Table of minimum direct gaps for a set of crystals that contain zirconium

The table below lists the minimum direct gaps of 10 crystals that contain zirconium, as calculated with r2SCAN+rVV10 in VASP. Structural relaxation had been carried out in advance with r2SCAN+D3(BJ), and the resulting geometries were used as given. It should be stated that the mean atomic mass follows from the formula alone and is not a calculated quantity.

```
crystal           minimum direct gap (eV)  mean atomic mass (u)
ZrSe2 (Pca2_1)                        1.1                  83.1
Zr2HfSnS8 (Cm)                        1.3                  61.3
ZrTiP2Cl2 (Pm)                        1.8                  45.3
ZrHf2TiS8 (P2/m)                      0.8                  62.7
ZrSe2 (P2_1/c)                        1.0                  83.1
ZrMo2O8 (P-3m1)                       3.7                  37.4
ZrS3 (P2_1/m)                         1.5                  46.9
ZrSnS4 (P2/m)                         1.0                  56.4
ZrHf2Se6 (C2/m)                       0.8                 102.4
ZrSeS2 (Pm)                           1.2                  58.6
```

Where the mean atomic mass is higher, the minimum direct gap is usually smaller. Zr2HfSnS8 and ZrSnS4 form an exception: the higher mean atomic mass belongs to Zr2HfSnS8 (61.3 u, compared with 56.4 u), whereas its minimum direct gap (1.3 eV) is larger than that of ZrSnS4 (1.0 eV).